The table below lists the product of resistivity and mean free path, volume per atom and c-axis Drude plasma energy of 15 crystals that contain lead. I calculate all values with PBEsol in VASP.

<table>
<tr><th>crystal</th><th>structure</th><th>resistivity × mean free path (×10⁻¹⁶ Ω m²)</th><th>volume per atom (Å³)</th><th>c-axis Drude plasma energy (eV)</th></tr>
<tr><td>AlPb</td><td>P4/mmm</td><td>6.6</td><td>24.13</td><td>10.191</td></tr>
<tr><td>InPb</td><td>R-3m</td><td>9.1</td><td>28.07</td><td>8.361</td></tr>
<tr><td>InCuPb2</td><td>P4/mmm</td><td>9.5</td><td>24.01</td><td>8.404</td></tr>
<tr><td>PtPb</td><td>NiAs type</td><td>9.9</td><td>21.94</td><td>5.322</td></tr>
<tr><td>AgPb</td><td>P4/nmm</td><td>10.1</td><td>23.18</td><td>6.576</td></tr>
<tr><td>MgPb</td><td>NiAs type</td><td>10.6</td><td>27.46</td><td>6.793</td></tr>
<tr><td>GaPb</td><td>NiAs type</td><td>11.3</td><td>25.94</td><td>7.522</td></tr>
<tr><td>Pd2Pb3</td><td>P-3m1</td><td>11.9</td><td>23.14</td><td>6.188</td></tr>
<tr><td>IrRuGePb</td><td>P4mm</td><td>12.0</td><td>16.20</td><td>4.577</td></tr>
<tr><td>NiPdPb</td><td>P4/nmm</td><td>13.4</td><td>16.88</td><td>4.460</td></tr>
<tr><td>ZrPb3</td><td>I4/mmm</td><td>14.0</td><td>26.07</td><td>4.708</td></tr>
<tr><td>CaPb</td><td>P4/mmm</td><td>14.2</td><td>28.71</td><td>3.536</td></tr>
<tr><td>TaPbSe2</td><td>P-6m2</td><td>18.4</td><td>23.74</td><td>2.405</td></tr>
<tr><td>LaRhPb3</td><td>I4mm</td><td>26.5</td><td>26.90</td><td>3.103</td></tr>
<tr><td>Ge2SnPb</td><td>R3m</td><td>76.3</td><td>30.05</td><td>2.249</td></tr>
</table>

Ge2SnPb has the lowest c-axis Drude plasma energy, 2.249 eV, and AlPb the highest, 10.191 eV. The c-axis Drude plasma energy and the product of resistivity and mean free path mostly run against each other. A higher c-axis Drude plasma energy usually comes with a smaller product of resistivity and mean free path. Against this tendency, GaPb has a higher c-axis Drude plasma energy than PtPb (7.522 eV against 5.322 eV) and yet a larger product of resistivity and mean free path (11.3 ×10⁻¹⁶ Ω m² against 9.9 ×10⁻¹⁶ Ω m²).